I calculated the elastic constant C44, shear modulus and elastic constant C13 of 9 crystals of three elements with PET-OMAD-S in UPET. The results are in the table.

| crystal | C44 (GPa) | shear modulus (GPa) | C13 (GPa) |
|---|---|---|---|
| Cd5TeSe4 (I-4m2) | 20.61 | 14 | 43 |
| ZnBi2S4 (I-42d) | 18.57 | 20 | 45 |
| CsScSe2 (R-3m) | 27.85 | 25 | 25 |
| In2CS (P3m1) | 20.95 | 32 | 30 |
| NaScS2 (R-3m) | 31.01 | 35 | 28 |
| NbGeO4 (I-4m2) | 34.26 | 48 | 101 |
| ZrSiC2 (R3m) | 23.77 | 55 | 102 |
| TiMoSi2 (P-6m2) | 159.05 | 66 | 159 |
| Ta2VN3 (P-6) | 189.90 | 170 | 144 |

Crystals with a higher shear modulus mostly have a higher elastic constant C44 as well, though not without exceptions. ZrSiC2 and NaScS2 go against this. The shear modulus of ZrSiC2 is higher (55 GPa against 35 GPa), but its elastic constant C44 is lower (23.77 GPa against 31.01 GPa). Ta2VN3 has the highest elastic constant C44 in the table (189.90 GPa). The lowest elastic constant C44 belongs to ZnBi2S4 (18.57 GPa).